Calculations with GPAW 26.7.0 at the PBE level have now been completed for 12 films with (100) faces that contain oxygen, and the table gives their electron affinity, minimum direct gap and surface energy.

| crystal | crystal structure | film | electron affinity (eV) | minimum direct gap (eV) | surface energy (J/m²) |
|---|---|---|---|---|---|
| Na4ZrCO6(100) | C2 | 4.7 Å | 1.698 | 2.68 | 0.5 |
| KLaTi2O6(100) | I-42m | 5.5 Å | 1.930 | 3.10 | 0.6 |
| Na2HgO2(100) | I4/mmm | 6.9 Å | 2.257 | 0.93 | 0.5 |
| NaLaTi2O6(100) | I-42m | 5.5 Å | 2.365 | 3.18 | 0.7 |
| ZrSiO4(100) | I-4m2 | 5.6 Å | 2.703 | 3.24 | 0.6 |
| MgSiO3(100) | C2/m | 18.9 Å | 3.253 | 4.61 | 0.1 |
| ZrTiO4(100) | I-4m2 | 7.8 Å | 3.833 | 3.22 | 0.6 |
| Zn3SO2(100) | Imm2 | 6.9 Å | 4.283 | 1.80 | 0.5 |
| CaTa2O6(100) | P4_2/mnm | 9.8 Å | 4.561 | 2.97 | 0.7 |
| TiO2(100) | I4_1/amd | 5.7 Å | 4.694 | 2.59 | 0.6 |
| VAlO4(100) | I-4m2 | 3.7 Å | 5.010 | 2.86 | 0.2 |
| HfGeO4(100) | Cmmm | 13.1 Å | 6.852 | 1.02 | 0.8 |

At 4.61 eV, the minimum direct gap of MgSiO3(100) is the largest in the set, while Na2HgO2(100) comes lowest with 0.93 eV. As far as this table goes, knowing the minimum direct gap says little about the electron affinity.